**Computed Fermi velocity, density of states near the Fermi level and formation energy of crystals of space group P4mm**

Below are the Fermi velocity, density of states near the Fermi level and formation energy of 14 crystals of space group P4mm. These were computed, not measured. We used PBEsol as run in SIESTA 5.4.2. The mean atomic mass in the table followed directly from each formula.

```
crystal	mean Fermi velocity (×10⁵ m/s)	mean atomic mass (u)	DOS within 0.2 eV of the Fermi level (states/eV per atom)	formation energy (eV/atom)
ZnInCdPt	10.35	122	0.243	-0.230
ZnAlGe	10.17	55	0.371	0.172
ZnInCdPd	10.04	100	0.264	-0.272
LiZnAl	9.28	33	0.346	0.024
Pt2SiGe	8.16	123	0.155	-0.496
NbW2Mo	7.48	139	0.446	-0.073
ZnInCdNi	7.44	88	0.334	0.052
NbAlCuAg	6.47	73	0.299	-0.120
NiPtSi2	5.79	77	0.255	-0.561
NbAlRhRu	4.10	81	0.645	-0.629
Ti2CuAg	3.75	67	0.577	-0.090
TiNbCu2	3.64	67	0.524	0.000
TiAlCoNi	2.74	48	0.908	-0.539
TiAlCoPt	2.71	82	0.911	-0.723
```

Of all the crystals, ZnInCdPt reached the highest Fermi velocity: 10.35 ×10⁵ m/s. TiAlCoPt had the lowest Fermi velocity: 2.71 ×10⁵ m/s. We saw a tendency in the table. Where the density of states near the Fermi level was higher, the Fermi velocity was mostly lower. Compare ZnAlGe with NiPtSi2. The density of states near the Fermi level of ZnAlGe was 0.371 states/eV per atom, that of NiPtSi2 was 0.255 states/eV per atom. The Fermi velocity came to 10.17 ×10⁵ m/s and 5.79 ×10⁵ m/s. So the Fermi velocity of ZnAlGe was higher, against the tendency. Down one group of the periodic table, the Fermi velocity went up step by step: ZnInCdNi 7.44 ×10⁵ m/s, ZnInCdPd 10.04 ×10⁵ m/s, ZnInCdPt 10.35 ×10⁵ m/s. Whether each crystal can be made was not settled by these calculations. Some are paper crystals only.